# Bulk modulus and lattice parameter a for a set of crystals with the Heusler structure

The table lists 11 crystals with the Heusler structure with their bulk modulus and lattice parameter a. We calculate all values with PBEsol in VASP.

| crystal | bulk modulus (GPa) | a (Å) |
|---|---|---|
| YCu2Pb | 84.46 | 6.6567 |
| TiAlNi2 | 179.99 | 5.8265 |
| LuTiRu2 | 182.67 | 6.3287 |
| Li2AgBi | 45.54 | 6.6006 |
| LiInAg2 | 75.56 | 6.5059 |
| ZrCo2Sn | 173.30 | 6.2022 |
| Ca2AuP | 60.75 | 7.0485 |
| TiAlPd2 | 175.55 | 6.1786 |
| ScAlNi2 | 144.14 | 5.9848 |
| V2ReW | 290.46 | 6.0520 |
| LiPd2Sn | 126.02 | 6.2533 |

The lattice parameter a ranges from 5.8265 Å for TiAlNi2 to 7.0485 Å for Ca2AuP. As a rule, a higher bulk modulus comes with a smaller lattice parameter a. The rule is a tendency, not a law.

An exception is LuTiRu2 against ScAlNi2. Its bulk modulus is higher (182.67 GPa against 144.14 GPa), yet its lattice parameter a is larger (6.3287 Å against 5.9848 Å). Group the crystals. Those that contain aluminium (3 of them) average 5.9966 Å in lattice parameter a. The remaining ones average 6.4560 Å.